The table lists the surface energy and mean nearest-neighbour distance of 15 films with (100) faces, calculated with r2SCAN in VASP 6.6.1.

```
crystal          crystal structure    film  surface energy (J/m²)  mean nearest-neighbour distance (Å)
In(100)                     I4/mmm   3.8 Å                    0.5                               3.1325
GaIn2SbAs2(100)               Imm2   8.6 Å                    0.5                               2.5480
YSc4N5(100)                   C2/m  18.6 Å                    3.1                               2.1749
CuPt(100)                     C2/m  10.6 Å                    2.0                               2.5628
PdRuSiGe(100)                 P2_1   9.6 Å                    1.4                               2.4623
HfCoNiSi2(100)              P4/nmm   3.7 Å                    2.3                               2.2650
Sc2InNi2(100)               P4/mbm   7.1 Å                    1.6                               2.5645
Al2Ga3Sb5(100)                Imm2   4.3 Å                    0.5                               2.6094
Al2Cu(100)                  I4/mcm   9.0 Å                    1.5                               2.4637
Lu2Pd2Pb(100)               P4/mbm   7.7 Å                    1.2                               2.8392
Ni2Cu5(100)                   C2/m  12.4 Å                    2.0                               2.4594
CsCrCl3(100)                  C2/m  12.4 Å                    0.1                               2.6312
GeO2(100)                   rutile   8.9 Å                    1.2                               1.8479
FeB2(100)                     Pnma   7.2 Å                    2.8                               1.7869
GaB2N3(100)                   Imm2   6.8 Å                    1.7                               1.5828
```

Most crystals with a larger mean nearest-neighbour distance show a lower surface energy, although the pattern is not strict. CuPt(100) has a larger mean nearest-neighbour distance than GeO2(100) (2.5628 Å against 1.8479 Å), yet its surface energy is higher: 2.0 J/m² against 1.2 J/m². In mean nearest-neighbour distance, CuPt(100) and Al2Ga3Sb5(100) are close, at 2.5628 Å and 2.6094 Å, yet in surface energy they are well apart, at 2.0 J/m² and 0.5 J/m². Averaged over the 3 crystals that contain indium, the surface energy is 0.9 J/m², compared with 1.6 J/m² for the rest.